## Change in volume per atom, maximum gap near the Fermi level and distance to the site's neighbours for a set of point defects in crystals that contain barium

The table below gives calculated values of the change in volume per atom, maximum gap near the Fermi level and distance to the site's neighbours for 10 point defects in crystals that contain barium. All calculations used PBEsol as implemented in SIESTA 5.4.2.

```
crystal     crystal structure                      defect  change in volume (%)  max. gap near the Fermi level (eV)  mean distance to neighbours (Å)
BaWO4                  I4_1/a  Cs-doped, cell of 24 atoms                  3.82                                 4.4                             2.91
Ba2LaNbO6                C2/m   F-doped, cell of 30 atoms                  0.66                                 3.2                             2.26
Ba2SrZr3O9             P4/mmm  La-doped, cell of 30 atoms                 -0.43                                 3.2                             2.88
Ba3Zr2O7               I4/mmm                    7.14% Cl                  3.61                                 3.2                             2.51
Ba3Hf2SnO9              P-3m1   N-doped, cell of 30 atoms                  0.70                                 2.9                             2.13
Ba2H3NO6                P-62m   Y-doped, cell of 24 atoms                 -9.49                                 2.8                             2.58
BaZrO3                 I4/mcm                    8.33% Cl                  5.40                                 2.8                             2.43
BaSrHf2O6                Cmmm                     16.7% N                  2.07                                 2.4                             2.14
Ba2ZnMoO6               Fm-3m   N-doped, cell of 40 atoms                  0.24                                 1.6                             1.93
BaLaAlS4               P2_1/m  Si-doped, cell of 28 atoms                 -1.13                                 1.4                             2.14
```

Crystals with a larger maximum gap near the Fermi level tend to have a larger distance to the site's neighbours as well. For F-doped Ba2LaNbO6 and Y-doped Ba2H3NO6, the trend does not hold: the maximum gap near the Fermi level is 3.2 eV for F-doped Ba2LaNbO6 and 2.8 eV for Y-doped Ba2H3NO6, whereas the distance to the site's neighbours is 2.26 Å and 2.58 Å, respectively, so the distance to the site's neighbours of F-doped Ba2LaNbO6 is smaller. For the 3 entries that contain zirconium, the mean distance to the site's neighbours is 2.61 Å, against 2.30 Å for the others. At 2.91 Å, the distance to the site's neighbours of Cs-doped BaWO4 is the largest in the table. That of N-doped Ba2ZnMoO6, 1.93 Å, is the smallest.